Calculated median optical transition energy and reflectance at 589 nm for crystals with the cubic perovskite structure that contain oxygen

The following table holds calculated values of the median optical transition energy and reflectance at 589 nm for 6 crystals with the cubic perovskite structure that contain oxygen. The calculations were done with r2SCAN (shifted to the evGW0@r2SCAN gap) in VASP 6.6.1. The mean atomic mass is not a result of the calculations but follows directly from the formula.

```
crystal	median optical transition energy (eV)	reflectance at 589 nm (%)	mean atomic mass (u)
YAlO3	11.1	10.47	33
LaAlO3	10.9	11.47	43
SnPbO3	7.7	15.20	75
PbTiO3	7.3	19.82	61
HfPbO3	7.0	18.36	87
PbZrO3	6.6	19.32	69
```

The reflectance at 589 nm and the median optical transition energy broadly run in opposite directions: the crystals with a higher reflectance at 589 nm mostly have a lower median optical transition energy. This does not hold for PbTiO3 and HfPbO3. The reflectance at 589 nm of PbTiO3 is higher (19.82 % against 18.36 %), but its median optical transition energy is higher, at 7.3 eV against 7.0 eV. Of all crystals listed, PbTiO3 has the highest reflectance at 589 nm, at 19.82 %, and YAlO3 the lowest, at 10.47 %.